Net spin moments per atom in a set of crystals that contain chromium

I calculated the net spin moments per atom of 11 crystals that contain chromium with vdW-DF-C09 in SIESTA and list the results in the table below. All structures were relaxed with PBEsol prior to the calculations reported here. Unlike the other columns, the mean atomic mass requires no calculation and is derived from the formula alone. The calculations say nothing about whether each of these crystals can be produced, and some have so far only been described on paper.

| crystal | structure | mean atomic mass (u) | net moment per atom (μB) |
|---|---|---|---|
| TaCrO4 | Cmmm | 49 | 0.50 |
| NbCrSi3C5 | P3m1 | 29 | 0.14 |
| CrN | rock salt | 33 | 0.93 |
| TiCrN2 | P4/mmm | 32 | 0.59 |
| Cr2CoSe4 | C2/m | 68 | 0.99 |
| TaCrO4 | I4_1md | 49 | 0.50 |
| CrHO2 | Cm | 21 | 0.00 |
| TiNbCrN3 | P3m1 | 39 | 0.37 |
| CrWSe6 | P4/nmm | 89 | 0.10 |
| Li2CrF6 | P4_2/mnm | 20 | 0.22 |
| ZrCrN2Cl | F222 | 41 | 0.00 |

I find no clear relation between the net spin moment per atom and the mean atomic mass in this set.